The table lists the minimum direct gap, electron affinity and ionisation energy of 9 films with (11-20) faces, all calculated with vdW-DF-C09 in SIESTA 5.4.2. All calculations start from structures that PBE had already relaxed.

```
crystal	crystal structure	film	minimum direct gap (eV)	electron affinity (eV)	ionisation energy (eV)
AlWN2(11-20)	P3m1	6.0 Å	0.403	3.6	3.91
GeSnTeSe(11-20)	R3m	6.4 Å	0.955	4.2	4.81
Al2AsP(11-20)	P3m1	11.9 Å	1.681	3.8	5.42
MgZnCdO3(11-20)	P3m1	6.7 Å	1.482	4.1	5.49
Al2Ga3As5(11-20)	R3m	8.1 Å	1.415	4.0	5.11
Li4CuAgSb2(11-20)	R3m	9.2 Å	0.348	3.1	3.46
TiSiC2(11-20)	P3m1	8.0 Å	0.691	3.3	3.96
AlInSbAs(11-20)	P3m1	10.9 Å	0.825	4.1	4.95
ScGaN2(11-20)	P3m1	6.8 Å	2.033	2.4	4.37
```

The table shows a tendency for the minimum direct gap to increase along with the ionisation energy. One exception involves Al2Ga3As5(11-20) and ScGaN2(11-20). Although Al2Ga3As5(11-20) has the higher ionisation energy, with 5.11 eV against 4.37 eV, its minimum direct gap of 1.415 eV is smaller than that of ScGaN2(11-20), 2.033 eV. At the top of the range in minimum direct gap stands ScGaN2(11-20) with 2.033 eV. At the bottom stands Li4CuAgSb2(11-20) with 0.348 eV.